### The bulk modulus and density of crystals that contain molybdenum, as calculated

For 8 crystals that contain molybdenum, the bulk modulus and density were calculated with PBE, using the unnamed code, and are collected in the following table. The densities here are likely slightly too low, since PBE usually gives volumes slightly larger than measured.

| crystal | structure | bulk modulus (GPa) | density (g/cm³) |
|---|---|---|---|
| WMo3N4 | P2/m | 358 | 10.849 |
| Mo3B | Cmcm | 272 | 9.347 |
| MoC | P6_3mc | 218 | 7.465 |
| W3MoSi8 | Cmmm | 215 | 8.841 |
| W2MoSi6 | Fmmm | 214 | 8.548 |
| Al2MoO6 | P4_2/mnm | 207 | 4.599 |
| Ti2V2WMo | C2/m | 178 | 8.261 |
| K2RuMoO6 | P4/mmm | 171 | 5.073 |

Of all crystals listed, WMo3N4 has the highest density, at 10.849 g/cm³, and Al2MoO6 the lowest, at 4.599 g/cm³. Where the bulk modulus is higher, the density is mostly higher too. An exception is seen with MoC and W2MoSi6: MoC has the higher bulk modulus (218 GPa against 214 GPa), yet its density (7.465 g/cm³) is lower than that of W2MoSi6 (8.548 g/cm³). For the 4 crystals that contain tungsten, the mean density is 9.125 g/cm³. For the remaining ones, it is 6.621 g/cm³.